Work function and density of states near the Fermi level calculated for films with (010) faces

The following table summarizes the work function and density of states near the Fermi level of 14 films with (010) faces, as calculated with CP2K 2026.2 at the LDA level.

| crystal | crystal structure | film | work function (eV) | DOS within 0.2 eV of the Fermi level (states/eV per atom) |
|---|---|---|---|---|
| NiSb2(010) | Pnnm | 9.4 Å | 4.7 | 0.513 |
| VCrAs2(010) | Pmc2_1 | 6.2 Å | 3.6 | 0.903 |
| Ag3NO3(010) | – | 9 Å, N at the surface | 5.9 | 0.412 |
| ZrTiSi2(010) | P2_1/m | 7.4 Å | 4.0 | 0.579 |
| TiSi2(010) | Fddd | 6.2 Å | 4.9 | 0.603 |
| ZnAg3(010) | C2/m | 7.1 Å | 4.4 | 0.332 |
| MnCoSi(010) | Pnma | 7.1 Å | 4.7 | 0.670 |
| TiGe2(010) | Fddd | 6.4 Å | 4.7 | 0.484 |
| TiCoNi2Si2(010) | Pmc2_1 | 6.8 Å | 4.2 | 0.830 |
| TiMo(010) | Cmme | 9.1 Å | 4.9 | 1.414 |
| Ag3O4(010) | – | 9 Å, O at the surface | 6.5 | 0.591 |
| CoNi3Si2(010) | P2_1/m | 3.7 Å | 4.9 | 1.082 |
| Ag3CO3(010) | – | 9 Å, C at the surface | 4.7 | 0.396 |
| TiO(010) | C2/m | 4.1 Å | 2.9 | 0.501 |

No clear relation between the work function and the density of states near the Fermi level is apparent in this table.